The following table holds calculated maximum atomic spin moment, density and degree of spin polarisation near the Fermi level for 10 crystals of three elements. The calculations used PBEsol and were run in VASP. Unlike the other columns, the mean atomic mass is taken from the formula, not from the calculations.

| crystal | max. spin moment of an atom (μB) | density (g/cm³) | degree of spin polarisation (%) | mean atomic mass (u) |
|---|---|---|---|---|
| CoSnO3 (R-3) | 2.523 | 6.7 | 99.31 | 45.1 |
| Eu3SO2 (P-3m1) | 6.559 | 8.1 | 90.99 | 86.7 |
| HoIr2Sn2 (I4/mmm) | 3.440 | 12.5 | 75.40 | 157.4 |
| Co2PdPt (C2/m) | 1.860 | 13.5 | 69.20 | 104.8 |
| AlCo2Pt (I4/mmm) | 1.293 | 11.5 | 58.01 | 85.0 |
| Li3IrN (Pm-3m) | 0.945 | 6.9 | 52.51 | 45.4 |
| Li6CoBi2 (P-62m) | 1.333 | 5.2 | 49.62 | 57.6 |
| Cr3CN2 (Immm) | 1.504 | 6.5 | 35.20 | 32.7 |
| Ti2Al5Co (P4/mmm) | 0.803 | 4.1 | 22.70 | 36.2 |
| Co3RhRu4 (Pmm2) | 1.001 | 11.6 | 0.91 | 85.5 |

On the whole, a higher degree of spin polarisation near the Fermi level goes with a larger maximum atomic spin moment. AlCo2Pt and Cr3CN2 go against this tendency: AlCo2Pt has the higher degree of spin polarisation near the Fermi level of the two (58.01 % against 35.20 %), yet its maximum atomic spin moment, 1.293 μB, is smaller than that of Cr3CN2, 1.504 μB.